Notes on crystals that contain carbon: effective electron mass and band gap

Below are 7 crystals that contain carbon. For each, the effective electron mass and band gap were calculated with AM05, using VASP. A prior relaxation with PBEsol provided the crystal structures.

```
crystal     structure  electron mass (mₑ)  band gap (eV)
HfSi7C8          P3m1                 1.2          0.889
ZrSi4C5           I-4                 1.0          1.776
HfSiC2           P3m1                 0.8          0.958
SiC               R3m                 0.5          1.876
TiSiC2         P6_3mc                 0.4          0.977
Si4PbC5           I-4                 0.3          1.842
Si4GeSn3C8        R3m                 0.3          0.872
```

The band gap spans a range from 0.872 eV for Si4GeSn3C8 to 1.876 eV for SiC. Knowing the band gap of a crystal in this table does not tell us much about its effective electron mass. The crystals HfSi7C8 and Si4GeSn3C8 have almost equal band gap (0.889 eV and 0.872 eV). Yet their effective electron mass is clearly different (1.2 mₑ and 0.3 mₑ).